# Minimum direct gaps of crystals that contain hydrogen

Calculated values (HSE06, VASP) of the minimum direct gaps for 16 crystals that contain hydrogen follow. Before these calculations, each structure was relaxed with PBE. Mean atomic mass comes from the formula alone, not from the calculations.

| crystal | structure | mean atomic mass (u) | minimum direct gap (eV) |
|---|---|---|---|
| Cu2H2SO | Pm | 30 | 1.419 |
| AlHO2 | Pnma | 15 | 7.380 |
| NaCuTe2H2 | Pccm | 57 | 2.317 |
| BaGaSnH | P3m1 | 82 | 0.691 |
| Li2HIO | Pnma | 32 | 5.453 |
| Li2PdH4 | I4/mmm | 18 | 3.330 |
| SrGaSnH | P3m1 | 69 | 1.042 |
| NaCuH2Se2 | Pccm | 41 | 2.449 |
| FePb2H6 | Fm-3m | 53 | 2.409 |
| NaAgH2S2 | Pccm | 33 | 3.152 |
| K2PtH6 | Fm-3m | 31 | 5.184 |
| CaGaSnH | P3m1 | 57 | 1.413 |
| NaCuH2O2 | Pccm | 20 | 1.786 |
| LiHF2 | R-3m | 11 | 10.335 |
| CaGaGeH | P3m1 | 46 | 1.513 |
| LaHS | P4/nmm | 57 | 0.746 |

The largest minimum direct gap in the table belongs to LiHF2 (10.335 eV), the smallest to BaGaSnH (0.691 eV). On the whole, as mean atomic mass rises, minimum direct gap falls, with some departures. The tendency fails for NaCuH2Se2 and Cu2H2SO. Although NaCuH2Se2 has the higher mean atomic mass (41 u against 30 u), its minimum direct gap is larger (2.449 eV against 1.419 eV). One more exception: for NaAgH2S2 the mean atomic mass is higher than for NaCuH2O2, 33 u compared with 20 u, but the minimum direct gap is larger, 3.152 eV compared with 1.786 eV. Averaged over the 3 crystals that contain lithium, the minimum direct gap is 6.373 eV. For the remaining crystals it is 2.423 eV.

Calculations of this kind do not show whether all of these crystals can be made. Some exist only on paper.